The table holds calculated defect formation energy and maximum gap near the Fermi level for 10 oxygen vacancies. All runs used r2SCAN in the unnamed code.

| crystal | crystal structure | defect | defect formation energy (eV) | max. gap near the Fermi level (eV) |
|---|---|---|---|---|
| SiGeSnO6 | P1 | O vacancy (site 5 of 6), cell of 26 atoms | 2.861 | 3.5 |
| SiGe2SnO8 | P1 | O vacancy (site 7 of 8), cell of 35 atoms | 3.643 | 3.6 |
| BiFeO3 | R3c | O vacancy, cell of 39 atoms | 3.924 | 0.8 |
| ScZn3GaO6 | R3m | O vacancy (site 1 of 6), cell of 32 atoms | 4.512 | 2.4 |
| ScNbPb2O6 | Amm2 | O vacancy (next to 2 Sc), cell of 29 atoms | 5.193 | 1.8 |
| Mg2GeSnO6 | R3 | O vacancy (site 2 of 2), cell of 39 atoms | 5.233 | 2.7 |
| BaSrTi2O6 | R3m | O vacancy (5-fold site), cell of 29 atoms | 5.786 | 2.3 |
| Ba2LaTaO6 | R-3 | O vacancy, cell of 39 atoms | 6.788 | 3.1 |
| Ba3MgTaNbO9 | P3m1 | O vacancy (next to 1 Mg and 1 Ta), cell of 29 atoms | 6.823 | 2.6 |
| KLaHf2O6 | I-42m | O vacancy (4-fold site), cell of 39 atoms | 6.879 | 3.0 |

For maximum gap near the Fermi level, the range runs from 0.8 eV for the O vacancy in BiFeO3 up to 3.6 eV for the O vacancy in SiGe2SnO8. Across this table, knowing the maximum gap near the Fermi level says little about the defect formation energy. Averaged over the 3 crystals that contain germanium, the maximum gap near the Fermi level is 3.3 eV, against 2.3 eV for the rest.

All defects are neutral. Their energies refer to atoms exchanged with the pure elements.